Each row is one of 8 crystals that contain cadmium. The columns give the minimum optical phonon frequency, density and volume per atom. These are calculated values (PBEsol, VASP).

```
crystal     structure  min. optical phonon at Γ (cm⁻¹)  density (g/cm³)  volume per atom (Å³)
CdHg2Te3        I-4m2                               22             7.19                  34.5
Cd3Te2Se         P3m1                               28             5.78                  32.2
Rb2CdPbCl6     P4/mmm                              -52             3.68                  31.7
Cd2TeSe         P-4m2                               37             5.75                  31.2
ZnCd2S3         I-4m2                               48             4.69                  22.8
CdSe        NiAs type                               60             7.00                  22.7
CdSiTeC           R3m                               66             5.35                  21.7
CdPtS2         P4/mmm                               47             8.90                  17.3
```

CdSiTeC has the highest minimum optical phonon frequency in the table, with 66 cm⁻¹. Rb2CdPbCl6 has the lowest minimum optical phonon frequency, with -52 cm⁻¹. Compare the volume per atom and minimum optical phonon frequency columns. Mostly, where the volume per atom is larger, the minimum optical phonon frequency is lower. Compare CdSe (volume per atom 22.7 Å³, minimum optical phonon frequency 60 cm⁻¹) with CdPtS2 (volume per atom 17.3 Å³, minimum optical phonon frequency 47 cm⁻¹). CdSe has the larger volume per atom, yet the higher minimum optical phonon frequency. Similar volume per atom does not mean similar minimum optical phonon frequency. Rb2CdPbCl6 has 31.7 Å³ and Cd2TeSe has 31.2 Å³. But the minimum optical phonon frequency is -52 cm⁻¹ for Rb2CdPbCl6 and 37 cm⁻¹ for Cd2TeSe. Check the table for negative frequencies. Each one is an imaginary frequency. When you find one, the structure is not stable in this form.